Young's modulus, band gap and elastic constant C11 for crystals of three elements

Calculations with GFN1-xTB in tblite provided the Young's modulus, band gap and elastic constant C11 for the 11 crystals of three elements in the following table.

```
crystal   structure  Young's modulus (GPa)  band gap (eV)  C11 (GPa)
Si3SnC4       P-43m                    290           2.10     297.81
TaSi4C5         R3m                    247           0.00     339.86
Si2SnC5        P3m1                    242           0.00     333.09
LiHgC12      P6/mmm                    159           0.00     653.07
LiW3S6        P-3m1                    107           0.00     173.08
Si6SnC          R3m                     85           0.00     143.44
Si4Ge5Pb      I-4m2                     81           0.19     116.06
LiMo3S6       P-3m1                     70           0.00      98.85
TaSi3Ge4      P-43m                     52           0.00      96.17
Ge5PbC2        P3m1                     42           0.00     119.36
NaAg3I4       P-43m                     19           2.88      40.09
```

At 653.07 GPa, the elastic constant C11 of LiHgC12 is the highest in the table, while NaAg3I4 has the lowest, 40.09 GPa. On the whole, the Young's modulus follows the elastic constant C11, with a higher elastic constant C11 usually accompanied by a higher Young's modulus. For LiHgC12 and Si3SnC4, the tendency is reversed. Although LiHgC12 has the higher elastic constant C11 (653.07 GPa against 297.81 GPa), its Young's modulus of 159 GPa is lower than that of Si3SnC4, 290 GPa. Ge5PbC2 and LiMo3S6 also depart from the tendency. The elastic constant C11 of Ge5PbC2 is higher (119.36 GPa versus 98.85 GPa), but its Young's modulus of 42 GPa is lower than the 70 GPa of LiMo3S6. Split by whether they contain carbon, the crystals give mean values of elastic constant C11 of 314.44 GPa for the 6 that do and 104.85 GPa for those that do not.